## Calculated mean nearest-neighbour distance and density of crystals that contain strontium

For 10 crystals that contain strontium, the mean nearest-neighbour distance and density were calculated with PET-OMAD-S using UPET. The results are given below. The mean atomic mass is not a calculated result but follows from the formula.

```json
[
  {"crystal": "Sr2FeH6", "structure": "Fm-3m", "mean atomic mass (u)": 26, "mean nearest-neighbour distance (Å)": 1.8259, "density (g/cm³)": 4.0},
  {"crystal": "Sr3P2O8", "structure": "R-3m", "mean atomic mass (u)": 35, "mean nearest-neighbour distance (Å)": 1.7621, "density (g/cm³)": 4.6},
  {"crystal": "BaSrZrNbO6", "structure": "P4mm", "mean atomic mass (u)": 51, "mean nearest-neighbour distance (Å)": 2.1972, "density (g/cm³)": 6.1},
  {"crystal": "Sr3V2O7", "structure": "I4/mmm", "mean atomic mass (u)": 40, "mean nearest-neighbour distance (Å)": 2.0699, "density (g/cm³)": 5.5},
  {"crystal": "SrN2", "structure": "I4/mmm", "mean atomic mass (u)": 39, "mean nearest-neighbour distance (Å)": 1.6581, "density (g/cm³)": 4.3},
  {"crystal": "Sr2SO", "structure": "P4/mmm", "mean atomic mass (u)": 56, "mean nearest-neighbour distance (Å)": 2.8133, "density (g/cm³)": 4.2},
  {"crystal": "SrPbSe2", "structure": "R-3m", "mean atomic mass (u)": 113, "mean nearest-neighbour distance (Å)": 3.0840, "density (g/cm³)": 6.4},
  {"crystal": "SrB6", "structure": "Pm-3m", "mean atomic mass (u)": 22, "mean nearest-neighbour distance (Å)": 1.8901, "density (g/cm³)": 3.5},
  {"crystal": "SrZn2Sb2", "structure": "P-3m1", "mean atomic mass (u)": 92, "mean nearest-neighbour distance (Å)": 2.8048, "density (g/cm³)": 5.8},
  {"crystal": "BaSrHfNbO6", "structure": "F-43m", "mean atomic mass (u)": 59, "mean nearest-neighbour distance (Å)": 2.1999, "density (g/cm³)": 7.2}
]
```

The mean atomic mass and the mean nearest-neighbour distance generally rise together across the table. SrN2 and SrB6 run against this tendency: SrN2 has the higher mean atomic mass (39 u against 22 u), yet its mean nearest-neighbour distance is smaller (1.6581 Å against 1.8901 Å).